## Computed Debye temperature and elastic constant C13 across crystals of four elements

The table covers 14 crystals of four elements. Each row gives Debye temperature and elastic constant C13 as calculated with PET-MAD-S 1.6, using UPET 0.3.1.

| crystal | structure | elastic Debye temperature (K) | C13 (GPa) |
|---|---|---|---|
| CsTiTlCl6 | P3m1 | 139.2 | 3.5 |
| CsGeI2Cl | P4/mmm | 165.8 | 11.1 |
| MgZn2BeTe4 | P3m1 | 228.4 | 23.2 |
| MgBeCd2Te4 | P3m1 | 180.7 | 25.5 |
| BaSrBrN | R3m | 246.1 | 25.8 |
| Mg2Cd2Te3Se | R3m | 175.5 | 26.1 |
| Zn4Te2SeS | P3m1 | 261.1 | 31.4 |
| Ca3Ag3SbP2 | P-6 | 311.0 | 37.1 |
| AlGaAg2S4 | I-4 | 263.8 | 53.8 |
| LaLuV2O8 | I-4m2 | 374.6 | 72.2 |
| NbWSi2Ge2 | P4mm | 540.3 | 78.4 |
| TiTaAlRu | P4mm | 336.9 | 123.5 |
| Zr2Ti2CN3 | R-3m | 756.2 | 150.8 |
| Ta2NbSiC4 | P3m1 | 457.8 | 165.3 |

The Debye temperature ranges from 139.2 K for CsTiTlCl6 up to 756.2 K for Zr2Ti2CN3. The Debye temperature and the elastic constant C13 mostly go together. A higher Debye temperature usually comes with a higher elastic constant C13. MgZn2BeTe4 and Mg2Cd2Te3Se go against this: MgZn2BeTe4 has the higher Debye temperature (228.4 K against 175.5 K), yet its elastic constant C13 is lower, 23.2 GPa against 26.1 GPa. Of the crystals in the table, 3 contain magnesium. Their mean Debye temperature is 194.9 K, against 350.3 K for the others.